### Calculated work function, mean nearest-neighbour distance, surface energy and density of states near the Fermi level for films that contain nitrogen

The table lists work function, mean nearest-neighbour distance, surface energy and density of states near the Fermi level for 9 films that contain nitrogen. All values were calculated with rev-vdW-DF2 in CP2K.

| crystal | crystal structure | film | work function (eV) | mean nearest-neighbour distance (Å) | surface energy (J/m²) | DOS within 0.2 eV of the Fermi level (states/eV per atom) |
|---|---|---|---|---|---|---|
| Ba2N(10-11) | R-3m | 10.1 Å | 1.902 | 2.6855 | 0.360 | 0.44 |
| ZrN(001) | rock salt | 6.8 Å | 2.483 | 2.2364 | 1.752 | 0.37 |
| Zr2HfN3(001) | I4/mmm | 6.9 Å | 2.473 | 2.2279 | 1.869 | 0.37 |
| ZrHfN2(001) | I4_1/amd | 4.6 Å | 3.057 | 2.1975 | 1.875 | 0.50 |
| Zr2N(001) | rutile | 4.9 Å | 3.518 | 2.1339 | 2.350 | 0.96 |
| HfTiN2(110) | P4/mmm | 6.6 Å | 2.712 | 2.1324 | 1.732 | 0.43 |
| MoN(11-20) | WC type | 7.1 Å | 4.391 | 2.1280 | 2.416 | 0.73 |
| HfN(11-20) | wurtzite | 5.2 Å | 3.231 | 2.0351 | 1.440 | 0.47 |
| InBSbN(11-20) | P3m1 | 5.4 Å | 4.692 | 1.8308 | 0.465 | 0.28 |

- The mean nearest-neighbour distance and the work function tend to move in opposite directions. Crystals with a larger mean nearest-neighbour distance mostly have a smaller work function.
- Not every pair fits. For ZrN(001), the mean nearest-neighbour distance is 2.2364 Å, larger than the 2.2279 Å of Zr2HfN3(001). Its work function of 2.483 eV is larger than the 2.473 eV of Zr2HfN3(001).
- By mean nearest-neighbour distance, HfTiN2(110) and MoN(11-20) are almost equal, at 2.1324 Å and 2.1280 Å. By work function, they are not, at 2.712 eV and 4.391 eV.
- InBSbN(11-20) has the largest work function in the table: 4.692 eV. Ba2N(10-11) has the smallest: 1.902 eV.